The table lists the band gaps of 18 crystals of space group Imm2. The values were calculated with PBE in GPAW. The crystal structures had been relaxed with r2SCAN before these calculations. Unlike the other values, the mean atomic mass follows directly from the formula.

```
crystal,band gap (eV),mean atomic mass (u)
HfSi2SnO8,3.02,40
Mg4ZnSe2S3,2.53,42
NaLaZr2O6,3.77,44
Zn2BeSeS2,2.59,47
TiTaNbN3,0.00,61
SiGe3,0.15,61
MgZn2Se3,1.71,65
Zn4CdSe4S,1.24,72
Ga3Sb2P,0.18,81
Ta4Si7Ge,0.00,83
W4Si7Ge,0.00,84
Ta3NbN4,0.00,86
GaIn2As3,0.00,87
GeSn,0.00,96
ZnCd2Te3,0.80,112
SnPb2Te2Se,0.21,145
GeSn2Pb3,0.00,155
Hg5Te4Se,0.00,159
```

Crystals with a higher mean atomic mass mostly have a smaller band gap. ZnCd2Te3 goes against this tendency when set beside TiTaNbN3. Its mean atomic mass is higher (112 u against 61 u). Its band gap is larger (0.80 eV against 0.00 eV). The table holds 3 crystals that contain sulfur. The mean band gap is 2.12 eV for these and 0.66 eV for the rest. Not every crystal listed here is known to be possible to make. Calculations of this kind cannot decide this, and some of the crystals exist only on paper.